Calculated values only: band gap and electronic permittivity of 11 crystals that contain nitrogen, obtained with Quantum ESPRESSO at the LDA level. Structures used here were first relaxed at the PBEsol level. The mean atomic mass is not a calculated result. It follows directly from the formula. Some of these crystals exist only on paper. Calculations like these cannot say which ones can be made.

```
crystal            band gap (eV)  mean atomic mass (u)  electronic relative permittivity
ScGaInN3 (P3m1)            1.466                  45.3                              9.55
ScGaInN3 (Imm2)            1.096                  45.3                              6.95
CsN3 (P4/mmm)              3.600                  43.7                              2.73
ScAlGa2N4 (P-42m)          2.564                  33.4                              5.98
ScAl3N4 (P3m1)             2.938                  22.7                              5.31
ScAl3N4 (Pm-3m)            1.951                  22.7                              6.62
ZnBe2N2 (P-3m1)            3.343                  22.3                              6.00
ScAl5N6 (C2/m)             2.537                  22.0                              6.07
Si2N2O (Cmc2_1)            4.871                  20.0                              3.39
NaNO3 (R-3c)               2.944                  17.0                              2.31
Li9PN2 (R-3m)              0.971                  10.1                              5.83
```

The band gap mostly runs against the electronic permittivity here, with some exceptions. Not every pair fits. ScAl3N4 (Pm-3m) has 6.62 for the electronic permittivity and Li9PN2 has 5.83, but the band gap of ScAl3N4 (Pm-3m) (1.951 eV) is larger than that of Li9PN2 (0.971 eV). ZnBe2N2 is a further exception: its electronic permittivity of 6.00 is higher than the 5.31 of ScAl3N4 (P3m1), yet its band gap, 3.343 eV, is larger than that of ScAl3N4 (P3m1) (2.938 eV). Between NaNO3 (2.31) and ScGaInN3 (P3m1) (9.55) lies the whole spread of electronic permittivity in this table.